Here 14 films with (110) faces appear with their ionisation energy, minimum direct gap and electron affinity, each computed with LDA using PySCF. The structures come from a prior relaxation with PBEsol.

| crystal | crystal structure | film | ionisation energy (eV) | minimum direct gap (eV) | electron affinity (eV) |
|---|---|---|---|---|---|
| Pb2TeS(110) | P4/mmm | 6.3 Å | 4.55 | 0.738 | 3.8 |
| PbTe(110) | rock salt | 11.4 Å | 4.73 | 0.390 | 4.5 |
| Hg2TeSe(110) | – | 9 Å, Te at the surface | 4.91 | 0.486 | 4.4 |
| In3As2P(110) | C222_1 | 17.1 Å | 4.96 | 0.759 | 4.2 |
| InAs(110) | zinc blende | 6.4 Å | 5.01 | 0.817 | 4.7 |
| SnSe(110) | rock salt | 4.2 Å | 5.02 | 1.341 | 4.0 |
| HgSe(110) | – | 9 Å, Se at the surface | 5.38 | 0.551 | 4.8 |
| GaP(110) | zinc blende | 11.5 Å | 5.43 | 1.663 | 4.4 |
| Cd2SeS(110) | – | 8 Å, S at the surface | 5.48 | 0.270 | 5.2 |
| CsCl(110) | CsCl type | 5.8 Å | 5.56 | 4.282 | 1.3 |
| CsI(110) | rock salt | 5.4 Å | 5.60 | 3.778 | 1.8 |
| Hg2SeS(110) | – | 9 Å, S at the surface | 5.64 | 0.565 | 5.1 |
| CdSe(110) | zinc blende | 6.5 Å | 5.73 | 1.429 | 4.3 |
| AgGaS2(110) | I-42d | 4.0 Å | 6.41 | 2.654 | 4.0 |

In most pairs of crystals, the one with the larger minimum direct gap has the smaller electron affinity. Compare GaP(110) with Pb2TeS(110): GaP(110) has the larger minimum direct gap (1.663 eV versus 0.738 eV) but the larger electron affinity (4.4 eV versus 3.8 eV). Averaged over the 3 crystals that contain mercury, the minimum direct gap is 0.534 eV. The remaining crystals average 1.647 eV.